**Computed band gaps for crystals that contain zinc**

Below are band gaps of 8 crystals that contain zinc. The values come from TPSS calculations run in Quantum ESPRESSO 7.5. These calculations start from structures relaxed with PBE. The mean atomic mass column comes from the chemical formula, not from the calculations.

| crystal | band gap (eV) | mean atomic mass (u) |
|---|---|---|
| MgZnF4 (Cmmm) | 5.3 | 28 |
| MgZn3S4 (Cm) | 2.5 | 44 |
| MgZnO2 (P4/mmm) | 1.7 | 30 |
| MnZn2Cd3O6 (Cm) | 0.0 | 52 |
| Zn2NiPd (P4/mmm) | 0.0 | 74 |
| ZnSiN2 (P3m1) | 0.8 | 30 |
| MgZnCl4 (Cmmm) | 3.6 | 39 |
| ZnO (rock salt) | 0.9 | 41 |

Mean band gap: 3.3 eV for the 4 crystals that contain magnesium, 0.4 eV for the rest. The table shows band gap falling as mean atomic mass rises. Crystals with a higher mean atomic mass mostly have a smaller band gap. Compare MgZn3S4 and ZnSiN2: mean atomic mass is 44 u and 30 u, band gap is 2.5 eV and 0.8 eV. So MgZn3S4 has the higher mean atomic mass but the larger band gap.